Listed below are 9 point defects in crystals that contain indium with their outward shift of the neighbours and maximum shift of a host atom, as obtained from SevenNet-l3i5 calculations in SevenNet.

```
crystal     crystal structure                                            defect  mean outward shift of neighbours (Å)  max. shift of a host atom (Å)
Ga3In5N8                  P-4        In vacancy (site 4 of 4), cell of 31 atoms                                   0.1                          0.131
Sc4AlInN6                  Cm        Sc vacancy (site 2 of 4), cell of 35 atoms                                   0.1                          0.156
GaIn2Sb3                 P3m1        In vacancy (site 2 of 2), cell of 23 atoms                                  −0.3                          0.327
InN                  wurtzite                      In vacancy, cell of 35 atoms                                   0.3                          0.681
Ba2In2O5                 Ima2        In vacancy (6-fold site), cell of 35 atoms                                   0.2                          0.361
In2Ge2O7                Fd-3m         O vacancy (4-fold site), cell of 43 atoms                                  −0.1                          0.148
In6SbP5                    Cm  P-on-In antisite (site 5 of 6), cell of 36 atoms                                  −0.2                          0.263
GaIn4As3P2                R3m        In vacancy (site 2 of 4), cell of 29 atoms                                  −0.4                          0.386
GaInBiAs                  R3m               As-on-Bi antisite, cell of 28 atoms                                  −0.2                          0.187
```

The outward shift of the neighbours and the maximum shift of a host atom appear to be unrelated for the crystals listed here. The average outward shift of the neighbours differs between the 3 crystals that contain nitrogen (0.2 Å) and the rest of the table (−0.2 Å).